**Calculated values of effective hole mass and volume per atom for crystals of space group Pmn2_1**

The following table reports calculated effective hole mass and volume per atom for 6 crystals of space group Pmn2_1, obtained with LDA in SIESTA. The mean atomic mass listed in the table is not a calculated quantity but follows directly from the chemical formula.

| crystal | hole mass (mₑ) | mean atomic mass (u) | volume per atom (Å³) |
|---|---|---|---|
| MgZn2S3 | 0.5 | 41.9 | 20.05 |
| MgCd2S3 | 0.6 | 57.6 | 23.49 |
| Li2CdSiO4 | 1.8 | 27.3 | 10.54 |
| MgHg2S3 | 0.4 | 86.9 | 23.84 |
| In2SeS | 0.2 | 85.2 | 23.67 |
| TaNbO5 | 2.2 | 50.6 | 13.53 |

Of all entries, the volume per atom is largest for MgHg2S3, at 23.84 Å³, and smallest for Li2CdSiO4, at 10.54 Å³. The volume per atom and the mean atomic mass are positively correlated: where the volume per atom is larger, the mean atomic mass is usually higher too. Comparing MgZn2S3 and TaNbO5 shows a deviation from this behaviour, since MgZn2S3 combines a larger volume per atom (20.05 Å³ against 13.53 Å³) with a mean atomic mass that is lower (41.9 u against 50.6 u). Each step down the group in the series MgZn2S3 20.05 Å³, MgCd2S3 23.49 Å³, MgHg2S3 23.84 Å³ is accompanied by an increase in the volume per atom.